The following values are calculated, not measured: change in volume per atom and distance to the site's neighbours for 10 point defects in crystals that contain selenium, obtained with MACE-MPA-0+D3(BJ) in MACE 0.3.16.

```
crystal,crystal structure,defect,change in volume (%),mean distance to neighbours (Å)
HfSe2,CdI2 type,"5.56% Br, −0.75% biaxial strain in the (0001) plane",1.457,2.7980
Mg3SeS2,P-3m1,"As-doped, cell of 24 atoms",0.510,2.6252
W2SeS3,P-6m2,16.7% Cl,0.001,2.5244
In2SeS,P3m1,"Zn-doped, cell of 32 atoms",-0.458,2.5270
MgSe,zinc blende,"Cl-doped, cell of 54 atoms",-0.660,2.7403
Sb4Te5Se,P2/m,"P-doped, cell of 40 atoms",-1.115,2.9092
Zn2HgSeS2,P3m1,16.7% Al,-1.351,2.3593
Ga3Te2Se,Cm,12.5% As,-1.406,2.4628
WMoSeS3,P3m1,"N-doped, cell of 24 atoms",-1.710,2.0257
BiSbTe2Se,P2_1/m,25% As,-4.636,2.8018
```

At the upper end of the change in volume per atom values is HfSe2 with 5.56% Br with 1.457 %. At the lower end is BiSbTe2Se with 25% As with -4.636 %. Comparing the distance to the site's neighbours with the change in volume per atom across the table, no consistent relation emerges. Averaged over the 3 crystals that contain tellurium, the change in volume per atom is -2.386 %. For the rest of the table the mean is -0.316 %. With distances to the site's neighbours of 2.7980 Å and 2.8018 Å, HfSe2 with 5.56% Br and BiSbTe2Se with 25% As hardly differ in this respect, whereas their changes in volume per atom of 1.457 % and -4.636 % do.